## Crystals of four elements: band gaps

The band gaps shown here for 16 crystals of four elements come from r2SCAN calculations run in VASP. Before these calculations, all structures were relaxed with PBEsol. No calculation is involved in the mean atomic mass, which is taken from the formula.

```
crystal              band gap (eV)  mean atomic mass (u)
ScInCu2O4 (P2/m)             1.694                  43.9
Ba2SrTi3O9 (P4mm)            2.234                  43.3
Ba2ZrSnSe6 (P4/mmm)          0.000                  95.8
TaCu3As2I2 (Cmm2)            0.591                  96.9
ZrPtPb3O7 (I4mm)             0.000                  85.0
MnCo2Ni4Pd (P-4m2)           0.000                  64.2
Al4InBN6 (Cm)                3.016                  26.5
Ce2BeAs2Te (P-6m2)           0.299                  94.4
ZrHfPb2O6 (P4/mmm)           2.888                  78.0
CdSnSeS (R3m)                0.722                  85.5
ZrCo6SiGe5 (P6mm)            0.000                  64.3
Zr3Co3SiGe2 (P-6)            0.000                  69.3
Al2GaInN4 (P2/m)             1.982                  36.8
Sr2ZrTiO6 (Pmm2)             2.935                  41.0
Ba2ZrTiTe6 (P-3m1)           0.000                 117.9
Al2GaInS6 (Cm)               1.950                  43.1
```

As a rule, a larger band gap goes with a lower mean atomic mass in this table, though not in every case. One exception is CdSnSeS: its band gap is larger than that of MnCo2Ni4Pd (0.722 eV against 0.000 eV), yet its mean atomic mass is higher (85.5 u against 64.2 u). A mean band gap of 2.316 eV is found for the 3 crystals that contain aluminium, against 0.874 eV for the others. The band gap of ZrHfPb2O6 is 2.888 eV, close to the 2.935 eV of Sr2ZrTiO6, yet the mean atomic mass is 78.0 u against 41.0 u.